**Calculated values of minimum direct gap and electron affinity across films with (100) faces**

The table below collects the minimum direct gap and electron affinity for 11 films with (100) faces. Every value comes from a PBEsol calculation carried out in Quantum ESPRESSO.

| crystal | crystal structure | film | minimum direct gap (eV) | electron affinity (eV) |
|---|---|---|---|---|
| NaSbO3(100) | Pnma | 5.5 Å | 1.26 | 4.777 |
| HfTiO4(100) | P2_1 | 4.9 Å | 2.80 | 4.650 |
| Zn2HgSeS2(100) | Imm2 | 7.9 Å | 1.50 | 4.242 |
| In2CuPS2(100) | I-4m2 | 4.0 Å | 0.83 | 4.232 |
| Mg3Zn2O5(100) | C2/m | 8.7 Å | 0.17 | 4.037 |
| Pb4TeSe2S(100) | I4/mmm | 15.4 Å | 0.30 | 3.981 |
| Cd3Te2Se(100) | I-4m2 | 6.7 Å | 1.33 | 3.944 |
| CdPbS2(100) | Pmn2_1 | 3.9 Å | 1.37 | 3.873 |
| AgBiTeO(100) | P4/nmm | 8.1 Å | 0.29 | 3.756 |
| MgZn3S4(100) | Pmn2_1 | 7.7 Å | 2.81 | 3.405 |
| MgGe3SnO8(100) | – | 10 Å, Sn at the surface | 3.45 | 2.738 |

The electron affinity is largest for NaSbO3(100), with 4.777 eV, and smallest for MgGe3SnO8(100), with 2.738 eV. In this table, the electron affinity and the minimum direct gap show no clear relation to each other. The mean electron affinity is 3.393 eV among the 3 crystals that contain magnesium and 4.182 eV among the rest.